Using PBEsol in VASP, maximum shift of a host atom, density of states near the Fermi level and defect formation energy were calculated for 9 point defects in crystals that contain molybdenum, and the table gives the results.

| crystal | crystal structure | defect | max. shift of a host atom (Å) | DOS within 0.4 eV of the Fermi level (states/eV per atom) | defect formation energy (eV) |
|---|---|---|---|---|---|
| TaMoC2 | P-6m2 | Mo vacancy, cell of 35 atoms | 0.2 | 0.45 | 6.179 |
| WMoAsP3 | Cm | Mo vacancy, cell of 35 atoms | 0.2 | 0.25 | 3.288 |
| Ti4MoN5 | C2/m | Ti vacancy (site 2 of 2), cell of 29 atoms | 0.1 | 0.36 | 3.074 |
| Pt2MoSi3 | Pmc2_1 | Pt vacancy (5-fold site), cell of 23 atoms | 0.2 | 0.21 | 2.601 |
| Mo5As4 | I4/m | Mo vacancy (12-fold site), cell of 26 atoms | 0.1 | 0.58 | 2.372 |
| ReMoS4 | – | Mo vacancy, sheet, cell of 35 atoms | 0.2 | 0.17 | 2.101 |
| TiNi4Mo | F-43m | Mo-on-Ti antisite, cell of 24 atoms | 0.1 | 1.39 | 0.598 |
| MoN | WC type | N vacancy, cell of 35 atoms | 0.1 | 0.47 | 0.427 |
| W3MoSi7Ge | Cm | Mo-on-W antisite (site 1 of 3), cell of 36 atoms | 0.0 | 0.14 | -0.508 |

The defect formation energy and the maximum shift of a host atom tend to rise together: a crystal whose defect formation energy is higher usually has a larger maximum shift of a host atom. Compare the Ti vacancy in Ti4MoN5 with the Mo vacancy in ReMoS4: the Ti vacancy in Ti4MoN5 has the higher defect formation energy, 3.074 eV against 2.101 eV, and still its maximum shift of a host atom (0.1 Å) is smaller than that of the Mo vacancy in ReMoS4 (0.2 Å). Looking at the defect formation energy alone, the range runs from -0.508 eV for the Mo-on-W antisite in W3MoSi7Ge to 6.179 eV for the Mo vacancy in TaMoC2. The defects are neutral, and their energies are for atoms exchanged with the pure elements.